Calculated values (PBEsol+D4, the unnamed code) of the mean nearest-neighbour distance, minimum optical phonon frequency and density for 6 crystals of two elements follow.

```
crystal,structure,mean nearest-neighbour distance (Å),min. optical phonon at Γ (cm⁻¹),density (g/cm³)
MgSe,NiAs type,2.710,129.2,4.308
SrC2,I4/mmm,1.750,200.6,3.400
Na3Sb,P6_3/mmc,3.090,45.0,2.784
MgSe,wurtzite,2.555,52.5,3.334
Na3Bi,P6_3/mmc,3.150,33.3,3.830
Na3As,P6_3/mmc,2.925,60.7,2.451
```

- Mean nearest-neighbour distance and minimum optical phonon frequency tend to move in opposite directions in this table.
- Compare MgSe (NiAs type) with MgSe (wurtzite): mean nearest-neighbour distance 2.710 Å against 2.555 Å, minimum optical phonon frequency 129.2 cm⁻¹ against 52.5 cm⁻¹. The mean nearest-neighbour distance of MgSe (NiAs type) is larger, yet its minimum optical phonon frequency is higher.
- The mean minimum optical phonon frequency is 46.3 cm⁻¹ among the 3 crystals that contain sodium and 127.4 cm⁻¹ among the rest.
- The highest minimum optical phonon frequency in the table belongs to SrC2 (200.6 cm⁻¹), the lowest to Na3Bi (33.3 cm⁻¹).